### Band gaps for crystals of two elements

We calculated the band gaps of 8 crystals of two elements with TPSS, using VASP 6.6.1. The values are collected below. All calculations start from structures relaxed with PBE. Only the mean atomic mass is not a calculated value. It is derived from the formula.

| crystal | mean atomic mass (u) | band gap (eV) |
|---|---|---|
| PbBi (WC type) | 208 | 0.000 |
| Nb3Si (Pm-3n) | 77 | 0.000 |
| WO2 (P4_2/mnm) | 72 | 0.000 |
| SiGe2 (Pmn2_1) | 58 | 0.529 |
| ZrO2 (Pca2_1) | 41 | 3.955 |
| GeO2 (P3_121) | 35 | 3.402 |
| Si7Ge (P-43m) | 34 | 0.467 |
| AlP (zinc blende) | 29 | 1.696 |

- Crystals with a larger band gap mostly have a lower mean atomic mass.
- The tendency does not hold for ZrO2 and Si7Ge. With a band gap of 3.955 eV against 0.467 eV, ZrO2 still has a mean atomic mass of 41 u, which is higher than the 34 u of Si7Ge.
- The mean band gap is 2.452 eV for the 3 crystals that contain oxygen and 0.538 eV for all others.